### Results for crystals that contain carbon: Fermi velocity and Young's modulus

This table holds the calculated Fermi velocity and Young's modulus of 7 crystals that contain carbon. The calculations were done in the unnamed plane-wave code at the r2SCAN level.

| crystal | structure | mean Fermi velocity (×10⁵ m/s) | Young's modulus (GPa) |
|---|---|---|---|
| Zr2CN | P4/mmm | 8.53 | 445 |
| Mo2SiC | P-6m2 | 4.51 | 389 |
| HfTiCO | P4/mmm | 6.36 | 389 |
| ZrC | NiAs type | 6.72 | 338 |
| Ta2SiC | P4/mmm | 7.25 | 319 |
| V2SiC | P4/mmm | 3.91 | 254 |
| Gd2C | R-3m | 3.43 | 69 |

In most cases, the crystal with the higher Young's modulus also has the higher Fermi velocity. An exception: Mo2SiC has a Young's modulus of 389 GPa and Ta2SiC one of 319 GPa, so the Young's modulus of Mo2SiC is higher. Even so, the Fermi velocity of Mo2SiC (4.51 ×10⁵ m/s) is lower than that of Ta2SiC (7.25 ×10⁵ m/s). The Young's modulus is highest for Zr2CN (445 GPa) and lowest for Gd2C (69 GPa).